For 11 crystals that contain zirconium, we calculated the mean nearest-neighbour distance, density and formation energy. The calculations used LDA and were carried out in SIESTA. The mean atomic mass needs no simulation. Each formula determines it. Measured volumes are usually a little larger than those from LDA. So densities from LDA run slightly high.

```
crystal,structure,mean nearest-neighbour distance (Å),mean atomic mass (u),density (g/cm³),formation energy (eV/atom)
Ba3Zr2O7,I4/mmm,2.24,58.87,6.32,-3.6928
ZrWO4,P4/mmm,2.12,56.51,9.29,-2.9968
Zr5TiN6,C2/m,2.21,49.00,7.22,-2.4126
ZrHf2S6,C2/m,2.51,71.17,5.69,-1.7887
ZrTiS4,P-4m2,2.46,44.56,3.99,-1.4331
ZrTiSe4,P-3m1,2.60,75.83,5.73,-1.2837
ZrSnSe2S2,P3m1,2.61,72.00,5.16,-1.0247
ZrZnIr2,Heusler,2.69,135.26,14.95,-0.7223
ZrTi2CoSi4,Pmm2,2.43,44.78,5.22,-0.5501
Zr2HfTi3Al2Ni,Amm2,2.64,68.58,6.63,-0.2823
CaMg14Zr,P-6m2,3.09,29.47,2.19,0.0270
```

- CaMg14Zr has the largest mean nearest-neighbour distance in the table. The smallest belongs to ZrWO4.
- Crystals with a larger mean nearest-neighbour distance tend to have a higher formation energy as well.
- ZrTiSe4 and ZrTi2CoSi4 break the pattern. The mean nearest-neighbour distance of ZrTiSe4, 2.60 Å, is larger than the 2.43 Å of ZrTi2CoSi4. Even so, its formation energy is lower: -1.2837 eV/atom against -0.5501 eV/atom.